We report calculated density of states near the Fermi level and work function for 10 films with (100) faces. Calculations used vdW-DF in SIESTA 5.4.2. All structures had been relaxed with PBE prior to these calculations.

\begin{tabular}{lrrrr}
\hline
crystal & crystal structure & film & DOS within 0.2 eV of the Fermi level (states/eV per atom) & work function (eV) \\
\hline
Al5As2N3(100) & I-4m2 & 5.3 Å & 0.102 & 4.09 \\
ZrHfSi2(100) & P2\_1/m & 15.9 Å & 0.442 & 3.41 \\
TaWN2(100) & Imm2 & 7.3 Å & 0.492 & 4.32 \\
TiPdSi2(100) & Pmn2\_1 & 7.8 Å & 0.555 & 4.44 \\
VAl3(100) & I4/mmm & 3.8 Å & 0.765 & 4.07 \\
Ti2Al3Co5Cu5(100) & – & 7 Å, Ti at the surface & 0.793 & 3.62 \\
Al3Co5Cu5Sn2(100) & – & 7 Å, Sn at the surface & 0.870 & 4.18 \\
Al3In2Co5Cu5(100) & – & 7 Å, In at the surface & 0.894 & 4.07 \\
TaVP2(100) & Imm2 & 4.9 Å & 1.124 & 4.48 \\
TaW(100) & Cmmm & 9.7 Å & 1.252 & 3.43 \\
\hline
\end{tabular}

The work function of TaVP2(100), 4.48 eV, is the maximum of the set. The minimum, 3.41 eV, belongs to ZrHfSi2(100). No clear relation between work function and density of states near the Fermi level is apparent in this set. Work function is almost the same for Al5As2N3(100) and Al3In2Co5Cu5(100) (4.09 eV, 4.07 eV), whereas their density of states near the Fermi level values are 0.102 states/eV per atom and 0.894 states/eV per atom.